Lattice parameter a and density computed for a set of crystals of space group P4mm that contain germanium

The lattice parameter a and density of 7 crystals of space group P4mm that contain germanium were computed at the PBEsol level with SIESTA. The table below collects the results. The mean atomic mass was not a result of the calculations. It followed directly from the formula.

| crystal | a (Å) | density (g/cm³) | mean atomic mass (u) |
|---|---|---|---|
| LiLaAg4Ge4 | 4.251 | 7.014 | 86.78 |
| LiLaZn4Ge4 | 4.232 | 6.107 | 69.79 |
| MgCdGe2O4 | 3.710 | 4.637 | 43.25 |
| ZnAlGe | 2.850 | 5.266 | 55.00 |
| LiLaCu4Ge4 | 4.135 | 6.677 | 69.06 |
| LiLaAu4Ge4 | 4.358 | 9.872 | 122.42 |
| TiGeO3 | 3.737 | 4.554 | 33.70 |

Of all entries, the lattice parameter a of LiLaAu4Ge4 was largest (4.358 Å), and that of ZnAlGe was smallest (2.850 Å). A larger lattice parameter a generally went together with a higher mean atomic mass. One exception was TiGeO3: its lattice parameter a was larger than that of ZnAlGe (3.737 Å against 2.850 Å), yet its mean atomic mass was lower (33.70 u against 55.00 u).